Calculated volumes per atom of crystals of space group P6/mmm that contain carbon

Using the unnamed code with PBE, I calculated the volumes per atom of 11 crystals of space group P6/mmm that contain carbon, and these are the values. Only the mean atomic mass is not a calculated quantity here, since it follows from the formula.

| crystal | mean atomic mass (u) | volume per atom (Å³) |
|---|---|---|
| Al2C | 21.99 | 14.4 |
| Si2C | 22.73 | 16.9 |
| SiC2 | 17.37 | 15.9 |
| TiC | 29.94 | 16.9 |
| SrTiC2 | 39.88 | 18.9 |
| Si2C3 | 18.44 | 12.2 |
| Nb2C3 | 44.37 | 15.3 |
| HfC | 95.25 | 17.9 |
| ZrC | 51.62 | 18.2 |
| Nb2B3C | 38.38 | 16.3 |
| ZnC4 | 22.68 | 12.3 |

SrTiC2 has the largest volume per atom in the table (18.9 Å³), and Si2C3 has the smallest volume per atom (12.2 Å³). In general, where the volume per atom is larger, the mean atomic mass tends to be higher too. An exception to this tendency: Si2C has a volume per atom of 16.9 Å³, above the 15.3 Å³ of Nb2C3, but its mean atomic mass (22.73 u) is lower than that of Nb2C3 (44.37 u).